Calculations with PBEsol in VASP 6.6.1 yield the basal-plane lattice thermal conductivity at 300 K and bulk modulus for 8 crystals that contain phosphorus. These values make up the table.

| crystal | structure | basal-plane lattice thermal conductivity at 300 K (W/(m K)) | bulk modulus (GPa) |
|---|---|---|---|
| AlBPN | P3m1 | 231 | 171.47 |
| B2PN | P3m1 | 52 | 221.40 |
| ZnSnP2 | I-42d | 38 | 72.92 |
| InBSbP | P3m1 | 38 | 77.39 |
| Al2InP3 | P3m1 | 38 | 79.07 |
| Al3SbAsP | P3m1 | 30 | 67.72 |
| Al5Sb3P2 | R3m | 23 | 62.56 |
| Al4Sb3P | R3m | 22 | 58.72 |

The bulk modulus is highest for B2PN (221.40 GPa). It is lowest for Al4Sb3P (58.72 GPa). On the whole, the crystals with the higher bulk modulus are also those with the higher basal-plane lattice thermal conductivity at 300 K. Compare B2PN with AlBPN. The bulk modulus is 221.40 GPa for B2PN and 171.47 GPa for AlBPN. The basal-plane lattice thermal conductivity at 300 K, however, is 52 W/(m K) for B2PN and 231 W/(m K) for AlBPN, so it is lower for B2PN. The 3 crystals that contain boron have a mean bulk modulus of 156.75 GPa. The others average 68.20 GPa.